For 6 crystals with the rock-salt structure, the band gap, density and lattice parameter a were calculated with revPBE in ABINIT 10.8.3, and the results are collected in the table.

```
crystal  band gap (eV)  density (g/cm³)  a (Å)
SrS                2.7              3.5  6.114
BaS                2.3              4.1  6.499
GaP                0.0              4.8  5.192
MgS                2.8              2.6  5.269
MgSe               1.8              4.0  5.550
MgO                4.3              3.4  4.289
```

The highest density in the table belongs to GaP (4.8 g/cm³), the lowest to MgS (2.6 g/cm³). There is a tendency for the band gap to be smaller where the density is higher.

The trend does not hold everywhere. Compared with MgSe, BaS has a higher density (4.1 g/cm³ against 4.0 g/cm³), but its band gap is larger (2.3 eV against 1.8 eV). Going down a group of the periodic table does not change the density in a single direction here: MgO 3.4 g/cm³, MgS 2.6 g/cm³, MgSe 4.0 g/cm³. revPBE usually underestimates band gaps compared with measurements.